Calculated with r2SCAN in the unnamed code: densities of states near the Fermi level of 14 crystals that contain germanium. The crystal structures were relaxed beforehand with PBE. The mean atomic mass is not a calculated result. It follows from the formula.

\begin{tabular}{lrrr}
\hline
crystal & structure & DOS within 0.2 eV of the Fermi level (states/eV per atom) & mean atomic mass (u) \\
\hline
WMoSi2Ge2 & Cmmm & 0.11 & 80 \\
Si3GeC2 & I-4m2 & 0.19 & 30 \\
Si2Ge5C3 & R3m & 0.16 & 46 \\
Ni2Pt2Si3Ge & P4mm & 0.26 & 83 \\
Si4Ge2SnC3 & R3m & 0.11 & 41 \\
Si3Ge3Sn2C2 & Cm & 0.09 & 56 \\
Ti2SiGe & C2/m & 0.52 & 49 \\
Si3Ge4SnPbC & Cm & 0.11 & 71 \\
NiPdGe2 & Pmn2\_1 & 0.31 & 78 \\
Si3Ge4Sn2C & Imm2 & 0.10 & 62 \\
MnFe5Ge2Sn2 & Cm & 0.53 & 72 \\
ZrTiSi3Ge & C2 & 0.33 & 49 \\
Ru4SiGe & P-6m2 & 0.86 & 84 \\
Mn2SiGe & P2\_1 & 0.30 & 53 \\
\hline
\end{tabular}

The density of states near the Fermi level ranges from 0.09 states/eV per atom for Si3Ge3Sn2C2 to 0.86 states/eV per atom for Ru4SiGe. In this table, mean atomic mass and density of states near the Fermi level show no clear relation.

Not all of these crystals need be possible to make, and such calculations do not settle it. Some exist only on paper.